For 10 crystals of space group Cm, the bulk modulus and density given here were computed with PBE, using the unnamed plane-wave code.

| crystal | bulk modulus (GPa) | density (g/cm³) |
|---|---|---|
| TaNb2Bi3 | 110.76 | 11.813 |
| TaNb2N3 | 320.43 | 10.335 |
| AlGaIn4N6 | 138.35 | 6.208 |
| GaIn5As6 | 50.11 | 5.298 |
| GaIn2As3 | 51.37 | 5.259 |
| In2AsP | 53.58 | 4.978 |
| In8TeSeS6 | 15.88 | 4.902 |
| Si2SnC3 | 174.92 | 4.728 |
| Ga2AsP | 68.53 | 4.583 |
| Al2AsP | 74.71 | 2.998 |

No crystal here exceeds TaNb2N3 in bulk modulus, and none falls below In8TeSeS6, whose value of 15.88 GPa compares with 320.43 GPa for TaNb2N3. No consistent pattern links the density to the bulk modulus among these crystals. For Al2AsP 74.71 GPa, Ga2AsP 68.53 GPa, In2AsP 53.58 GPa, the bulk modulus drops at every step as the changing element moves further down its group. Taking only the 5 crystals that contain arsenic, the bulk modulus averages 59.66 GPa, whereas the others average 152.07 GPa.